# Computed minimum direct gaps of crystals of space group R-3m that contain oxygen

The minimum direct gaps of 11 crystals of space group R-3m that contain oxygen were calculated with PBE in CP2K 2026.2 and are gathered in the table that follows. The crystal structures used here had been relaxed beforehand with PBEsol. Unlike the other columns, the mean atomic mass comes from the formula alone and not from the calculations.

| crystal | minimum direct gap (eV) | mean atomic mass (u) |
|---|---|---|
| LiAlO2 | 6.55 | 16.48 |
| YOF | 5.06 | 41.30 |
| Zr4HfO10 | 3.90 | 46.89 |
| Zn2Al3GaO8 | 3.64 | 29.24 |
| Mg4ZnO5 | 3.41 | 24.26 |
| ScAgO2 | 2.83 | 46.21 |
| Zr4GeO10 | 2.42 | 39.83 |
| Zr4TiO10 | 2.20 | 38.18 |
| InOF | 1.85 | 49.94 |
| NaRhO2 | 1.44 | 39.47 |
| Li2VCo3O8 | 0.30 | 26.40 |

No consistent pattern links the mean atomic mass to the minimum direct gap among these crystals.